The table lists the band gaps of 11 crystals of three elements, calculated with HSE12s in the unnamed code. All structures had been relaxed beforehand with HSE06. Mean atomic masses need no calculation of the kind above. They are read off the chemical formula.

| crystal | structure | band gap (eV) | mean atomic mass (u) |
|---|---|---|---|
| MgZrO3 | R-3 | 6.603 | 33 |
| HC2N3 | Cmc2_1 | 6.440 | 11 |
| LaNbO4 | I4_1/a | 6.155 | 49 |
| ZrNiO3 | R-3 | 5.633 | 40 |
| CaCu2S2 | P-3m1 | 2.645 | 46 |
| CaCu2Se2 | P-3m1 | 2.098 | 65 |
| CaCu2Te2 | P-3m1 | 2.017 | 84 |
| ScInN2 | P3m1 | 1.866 | 47 |
| Ag2SiTe3 | Cmc2_1 | 1.366 | 104 |
| ScInN2 | P-6m2 | 1.312 | 47 |
| HgZnTe2 | I-42d | 1.075 | 130 |

Crystals with a larger band gap mostly have a lower mean atomic mass. CaCu2Te2 and ScInN2 (P-6m2) go against this tendency. CaCu2Te2 has the larger band gap (2.017 eV against 1.312 eV), yet its mean atomic mass is higher: 84 u against 47 u. The band gap decreases at every step of the series CaCu2S2 2.645 eV, CaCu2Se2 2.098 eV, CaCu2Te2 2.017 eV, where only one element changes down a group. The mean band gap is 6.130 eV among the 3 crystals that contain oxygen and 2.352 eV among the rest. MgZrO3 has the largest band gap in the table, 6.603 eV, and HgZnTe2 has the smallest band gap, 1.075 eV.